Point defects in crystals that contain selenium and their maximum atomic spin moment and maximum gap near the Fermi level

Here we collect the maximum atomic spin moment and maximum gap near the Fermi level of 8 point defects in crystals that contain selenium. The values come from calculations with HSE06, run in VASP. The geometries come from an earlier relaxation with PBE+D3(BJ).

```
crystal     crystal structure                                                                  defect  max. spin moment of an atom (μB)  max. gap near the Fermi level (eV)
HfSe2               CdI2 type  Se vacancy, +0.8% biaxial strain in the (0001) plane, cell of 26 atoms                             0.216                               0.949
Al4TeSeS2                P3m1                              Al vacancy (site 2 of 4), cell of 31 atoms                             0.098                               0.811
Al2Se2BrCl               Pmm2     Te-doped, −1.2% biaxial strain in the (001) plane, cell of 24 atoms                             0.480                               1.227
Mo2TeSe2S                P3m1                                               I-doped, cell of 24 atoms                             0.307                               0.559
Bi2SeO5                  Aem2                                              Sn-doped, cell of 32 atoms                             0.450                               1.557
Al4Se3S                  P3m1                                                                  25% As                             0.230                               0.944
InSe                      R3m                                              Ge-doped, cell of 28 atoms                             0.128                               0.251
TiSnSeS3                 P3m1                                     Sn-on-Se antisite, cell of 24 atoms                             0.644                               0.368
```

The maximum atomic spin moment and the maximum gap near the Fermi level appear unrelated in this table. The smallest maximum gap near the Fermi level belongs to Ge-doped InSe (0.251 eV). The largest belongs to Sn-doped Bi2SeO5 (1.557 eV).